**Density of states near the Fermi level, mean nearest-neighbour distance and lattice parameter c for crystals of space group P2/m that contain copper**

The data cover 6 crystals of space group P2/m that contain copper. Their density of states near the Fermi level, mean nearest-neighbour distance and lattice parameter c were computed in GPAW at the r2SCAN level. Unlike the other columns, the mean atomic mass is fixed by the formula.

```
crystal     DOS within 0.2 eV of the Fermi level (states/eV per atom)  mean nearest-neighbour distance (Å)  mean atomic mass (u)  c (Å)
InCuAu2Sn4                                                      0.393                                 2.72                130.89   7.76
CuAu3Sn4                                                        0.319                                 2.75                141.16   7.43
Al6Cu2Rh                                                        0.301                                 2.51                 43.54   6.91
Al6Cu2Ir                                                        0.313                                 2.50                 53.47   6.90
Al3Cu2Ag                                                        0.292                                 2.62                 52.65   6.77
AlCu                                                            0.305                                 2.55                 45.26   6.66
```

A higher mean atomic mass tends to go with a larger mean nearest-neighbour distance. The rule does not hold for every pair. Against the trend, the mean nearest-neighbour distance of Al6Cu2Ir is smaller than that of AlCu, at 2.50 Å against 2.55 Å. This holds although the mean atomic mass of Al6Cu2Ir is higher, at 53.47 u against 45.26 u. The mean nearest-neighbour distance ranges from 2.50 Å for Al6Cu2Ir to 2.75 Å for CuAu3Sn4.